**Crystals of space group Pmm2 and their calculated product of resistivity and mean free path, volume per atom and lattice parameter c**

Listed here are 11 crystals of space group Pmm2 with their product of resistivity and mean free path, volume per atom and lattice parameter c, calculated at the PBEsol level using VASP.

| crystal | resistivity × mean free path (×10⁻¹⁶ Ω m²) | volume per atom (Å³) | c (Å) |
|---|---|---|---|
| WMoC2 | 19.75 | 10.250 | 5.017 |
| AgPtMo2 | 12.34 | 15.240 | 4.987 |
| PtIrWMo | 9.98 | 14.784 | 4.867 |
| TaVCN | 9.23 | 9.919 | 4.960 |
| Cu3Au | 8.42 | 12.961 | 4.527 |
| AlCu3 | 8.41 | 12.085 | 4.262 |
| PtRuW2 | 8.36 | 14.783 | 4.817 |
| VWC2 | 7.53 | 9.708 | 4.932 |
| AuPd3 | 6.56 | 15.198 | 4.788 |
| CoRu3 | 5.77 | 12.571 | 4.559 |
| Fe3Co | 4.53 | 9.805 | 4.207 |

- The product of resistivity and mean free path ranges from 4.53 ×10⁻¹⁶ Ω m² for Fe3Co to 19.75 ×10⁻¹⁶ Ω m² for WMoC2.
- Where one crystal has a larger product of resistivity and mean free path than another, its lattice parameter c is in most cases larger too.
- Compared with VWC2, Cu3Au has a larger product of resistivity and mean free path, 8.42 ×10⁻¹⁶ Ω m² against 7.53 ×10⁻¹⁶ Ω m². Its lattice parameter c, however, is smaller: 4.527 Å for Cu3Au and 4.932 Å for VWC2.
- Another case I found runs against the trend as well. For AlCu3 the product of resistivity and mean free path is 8.41 ×10⁻¹⁶ Ω m² and for AuPd3 it is 6.56 ×10⁻¹⁶ Ω m², so AlCu3 has the larger product of resistivity and mean free path. Even so, the lattice parameter c of AlCu3, 4.262 Å, is smaller than that of AuPd3, 4.788 Å.
- Of the crystals in the table, 3 contain molybdenum. Their mean product of resistivity and mean free path is 14.02 ×10⁻¹⁶ Ω m², compared with 7.35 ×10⁻¹⁶ Ω m² for the remaining ones.